# Ionisation energy and band gap in a set of films that contain magnesium

The table below lists the ionisation energy and band gap of 15 films that contain magnesium, and every value in it was calculated with PBEsol in GPAW. Before these calculations, the crystal structures had already been relaxed with a different method, PBE.

```
crystal	crystal structure	film	ionisation energy (eV)	band gap (eV)
MgCu2O3(100)	Pmmn	8.1 Å	4.58	0.2
MgSnN2(11-20)	P3m1	8.6 Å	5.11	0.2
LiMgP(10-10)	P-62m	11.3 Å	3.83	0.6
MgCd3Te2Se2(11-20)	P3m1	9.0 Å	5.63	1.6
MgSe(110)	rock salt	3.9 Å	5.51	1.7
MgO(110)	rock salt	22.5 Å	4.75	2.1
MgTe(10-10)	wurtzite	16.0 Å	5.95	2.3
MgV2O6(010)	C2/m	5.2 Å	7.65	2.4
MgC2(001)	I4/mmm	11.3 Å	6.80	2.5
MgTi2O5(010)	Cmcm	9.8 Å	7.63	2.5
MgS(001)	rock salt	15.7 Å	5.53	2.7
Mg2SeS(11-20)	P3m1	10.4 Å	6.31	2.9
Mg3TeSeS(11-20)	P3m1	4.3 Å	6.27	3.1
MgGeO3(0001)	R-3	9.3 Å	5.85	3.7
MgZnF4(100)	Cmmm	13.4 Å	9.02	4.2
```

There is a clear trend between the ionisation energy and the band gap. On the whole, the crystals with a higher ionisation energy also show a larger band gap. Not every pair follows the trend, however. MgV2O6(010) has a higher ionisation energy than MgGeO3(0001), with 7.65 eV compared with 5.85 eV, but its band gap of 2.4 eV is smaller than the 3.7 eV of MgGeO3(0001).